### Crystals of space group P3m1 compared by minimum direct gaps

The values in the following table, the minimum direct gaps of 17 crystals of space group P3m1, were obtained from r2SCAN calculations in VASP. The crystal structures had been relaxed beforehand with a different method, rev-vdW-DF2. The mean atomic mass listed here follows from the formula and is not an outcome of the calculations.

| crystal | minimum direct gap (eV) | mean atomic mass (u) |
|---|---|---|
| W4Te7Se | 0.7 | 142.3 |
| W2Te3Se | 0.9 | 138.2 |
| CaPb2I6 | 2.8 | 135.1 |
| WMoTe3Se | 0.7 | 123.6 |
| Sr3SnI8 | 2.4 | 116.4 |
| WMo3Te6Se2 | 0.8 | 116.3 |
| ScGeSb3Te7 | 0.4 | 114.7 |
| Ge3SnI8 | 1.9 | 112.6 |
| WMoTe2SeS | 0.9 | 107.7 |
| W2TeS3 | 1.1 | 98.6 |
| PtSn4Se8S2 | 1.0 | 91.1 |
| Hf2SeS3 | 1.7 | 88.7 |
| Ti2Sn2Se7S | 0.3 | 76.5 |
| ZrSnSe2S2 | 1.2 | 72.0 |
| Zr4Se5S3 | 1.2 | 71.3 |
| Zr2SeS3 | 1.3 | 59.6 |
| ScGe2SbS5 | 0.9 | 52.5 |

The minimum direct gap does not follow the mean atomic mass in any clear way here. At 2.8 eV, the minimum direct gap of CaPb2I6 is the largest in the table. At the other end stands Ti2Sn2Se7S, whose minimum direct gap of 0.3 eV is the smallest.